The following table holds results for 9 crystals that contain silicon, namely their band gaps. These were computed with HSE06 in the unnamed plane-wave code. The calculations start from structures that were relaxed earlier with PBEsol. Unlike the other columns, the mean atomic mass needs no calculation, since it is fixed by the formula alone.

```
crystal     structure  mean atomic mass (u)  band gap (eV)
Si3SnO8          Immm                 27.58            5.5
SiO2         P4_12_12                 20.03            7.4
SiO2           P3_121                 20.03            7.7
ZrHfSi2O8        C222                 37.82            5.3
CaCo2Si2       I4/mmm                 42.82            0.0
Zr2TiPdSi4         Pm                 56.13            0.0
SiO2           P6_522                 20.03            7.4
Si7Ge              Cm                 33.65            1.1
Si7C             Pmm2                 26.08            0.0
```

Across most of the table, the crystals with a larger band gap are the ones with a lower mean atomic mass. One exception is ZrHfSi2O8 compared with Si7C: its band gap is larger, 5.3 eV against 0.0 eV, but its mean atomic mass of 37.82 u is higher than the 26.08 u of Si7C. The 5 crystals that contain oxygen have a mean band gap of 6.7 eV, against 0.3 eV for the rest.